# Results for tellurium-doped crystals that contain sulfur: distance to the site's neighbours and change in volume per atom

The table lists the distance to the site's neighbours and change in volume per atom of 7 tellurium-doped crystals that contain sulfur, calculated with SevenNet-0+D3(BJ) in SevenNet.

```
crystal   crystal structure                      defect  mean distance to neighbours (Å)  change in volume (%)
ZrSnS4                 P2/m  Te-doped, cell of 24 atoms                             2.89                 2.756
SnS2              CdI2 type  Te-doped, cell of 27 atoms                             2.86                 0.586
ZrHfSe3S               P3m1  Te-doped, cell of 24 atoms                             2.86                 1.613
HfS2              CdI2 type  Te-doped, cell of 27 atoms                             2.86                 2.340
In2SeS                P-6m2  Te-doped, cell of 32 atoms                             2.81                 1.053
TiSnSeS3               P3m1  Te-doped, cell of 24 atoms                             2.78                 1.713
WSeS                   C2/m  Te-doped, cell of 24 atoms                             2.73                 1.834
```

No consistent trend connects the change in volume per atom with the distance to the site's neighbours here. The 4 crystals that contain selenium have a mean distance to the site's neighbours of 2.79 Å, the others one of 2.87 Å. The distance to the site's neighbours spans from 2.73 Å for Te-doped WSeS to 2.89 Å for Te-doped ZrSnS4.